This table collects the density of states near the Fermi level and maximum shift of a host atom of 9 point defects in crystals that contain sodium. Each value was calculated in the unnamed plane-wave code with PBEsol.

| crystal | crystal structure | defect | DOS within 0.4 eV of the Fermi level (states/eV per atom) | max. shift of a host atom (Å) |
|---|---|---|---|---|
| Th3Na | Cu3Au type | Na vacancy, cell of 31 atoms | 1.5 | 0.068 |
| NaFe4Sb12 | Im-3 | Fe vacancy, cell of 33 atoms | 0.7 | 0.072 |
| NaTiWO4 | – | Na vacancy, sheet, cell of 27 atoms | 0.4 | 0.090 |
| Na2IrO3 | C2/m | Na vacancy (site 3 of 3), cell of 35 atoms | 0.5 | 0.107 |
| NaTiO2 | R3m | Na vacancy, cell of 27 atoms | 0.4 | 0.126 |
| NaMnP | P4/nmm | Mn-on-Na antisite, cell of 24 atoms | 0.6 | 0.219 |
| Na4AuPd3Pb4 | C222 | Na vacancy, cell of 23 atoms | 0.4 | 0.653 |
| Ba2NaTa3O9 | P-3m1 | Ta interstitial, cell of 31 atoms | 0.2 | 0.998 |
| NaSn2 | C2/m | Sn vacancy (site 5 of 5), cell of 23 atoms | 0.3 | 1.018 |

In general, a larger maximum shift of a host atom goes with a lower density of states near the Fermi level, although the trend is not strict. The Mn-on-Na antisite in NaMnP and the Na vacancy in NaTiWO4 run against this tendency. The Mn-on-Na antisite in NaMnP has the larger maximum shift of a host atom of the two (0.219 Å and 0.090 Å), while its density of states near the Fermi level is higher (0.6 states/eV per atom and 0.4 states/eV per atom).